Computed values of band gaps for crystals of three elements

The following table gives 7 crystals of three elements together with their band gaps, as obtained from r2SCAN+D3(BJ) calculations run in VASP. The structures themselves come from an earlier relaxation with PBE+D3(BJ), not from the method used for the properties. The mean atomic mass in the table is not a calculated result. It follows directly from the chemical formula.

| crystal | structure | band gap (eV) | mean atomic mass (u) |
|---|---|---|---|
| Mg2SbTe2 | P6_3/mmc | 0.00 | 85.11 |
| BPS4 | I222 | 2.17 | 28.34 |
| ZnIn2S4 | R3m | 0.59 | 60.47 |
| In2PCl | R3m | 1.44 | 74.02 |
| La2TeI2 | R-3m | 0.00 | 131.84 |
| Sn2Se3S | Pm | 0.83 | 84.40 |
| GeSn3Se8 | P-3m1 | 0.32 | 88.38 |

- As a rule, though not without exceptions, the crystals whose band gap is larger have a lower mean atomic mass.
- Look at In2PCl and ZnIn2S4 to see that the rule is not strict: In2PCl has a larger band gap (1.44 eV against 0.59 eV), but a higher mean atomic mass (74.02 u against 60.47 u).
- It helps to split the table in two. Of the crystals, 3 contain sulfur, and their mean band gap is 1.20 eV, whereas the other crystals have a mean of 0.44 eV.